Using the unnamed code with r2SCAN, the maximum atomic spin moment and maximum gap near the Fermi level were calculated for 7 silicon vacancies. The table below shows what came out. Before these calculations, the crystal structures had been relaxed with PBEsol.

| crystal | crystal structure | defect | max. spin moment of an atom (μB) | max. gap near the Fermi level (eV) |
|---|---|---|---|---|
| LuScSi2O7 | C2 | Si vacancy, cell of 32 atoms | 0.9 | 3.48 |
| ZnCdSi2O6 | R3 | Si vacancy (site 2 of 2), cell of 39 atoms | 0.5 | 2.87 |
| HfSiO4 | I4_1/a | Si vacancy, cell of 23 atoms | 0.7 | 3.92 |
| ZrHfSi2O8 | I-4m2 | Si vacancy (site 2 of 2), cell of 47 atoms | 0.8 | 4.01 |
| MgSiN2 | Pna2_1 | Si vacancy, cell of 31 atoms | 0.6 | 2.88 |
| Si3GeO8 | C2 | Si vacancy (site 2 of 2), cell of 47 atoms | 0.7 | 3.33 |
| ZnSiO3 | Cm | Si vacancy (5-fold site), cell of 29 atoms | 0.5 | 2.44 |

The maximum gap near the Fermi level spans a range from 2.44 eV for the Si vacancy in ZnSiO3 up to 4.01 eV for the Si vacancy in ZrHfSi2O8. These are the smallest and largest values in the table. Comparing any two crystals in the table, the one with the larger maximum atomic spin moment will usually have the larger maximum gap near the Fermi level too. This is a general pattern rather than a rule without exceptions. We can see an exception when we compare the Si vacancy in LuScSi2O7 with the Si vacancy in HfSiO4. The Si vacancy in LuScSi2O7 has the larger maximum atomic spin moment (0.9 μB against 0.7 μB), and yet its maximum gap near the Fermi level of 3.48 eV is smaller than the 3.92 eV of the Si vacancy in HfSiO4.